**Crystals of three elements: calculated Fermi velocity, density of states near the Fermi level and maximum atomic spin moment**

The following values of Fermi velocity, density of states near the Fermi level and maximum atomic spin moment were obtained from PBE calculations in Quantum ESPRESSO 7.5 for 6 crystals of three elements.

```
crystal  structure  mean Fermi velocity (×10⁵ m/s)  DOS within 0.2 eV of the Fermi level (states/eV per atom)  max. spin moment of an atom (μB)
Mn2BrN        R-3m                            2.44                                                        0.5                             2.529
FeCo2Ni       P4mm                            3.39                                                        0.8                             2.671
CoNiSi2       Pmm2                            3.83                                                        0.4                             0.358
VNi2Pb     Heusler                            1.80                                                        1.4                             1.674
Co2NiPt     P4/mmm                            3.19                                                        1.1                             1.904
BeFeNi2     P4/mmm                            4.29                                                        0.5                             2.677
```

The density of states near the Fermi level is highest for VNi2Pb, at 1.4 states/eV per atom, and lowest for CoNiSi2, at 0.4 states/eV per atom. On the whole, a higher density of states near the Fermi level goes together with a lower Fermi velocity in this table. The tendency does not hold for every pair. For FeCo2Ni, the density of states near the Fermi level is higher than for Mn2BrN (0.8 states/eV per atom and 0.5 states/eV per atom), but the Fermi velocity is higher (3.39 ×10⁵ m/s and 2.44 ×10⁵ m/s).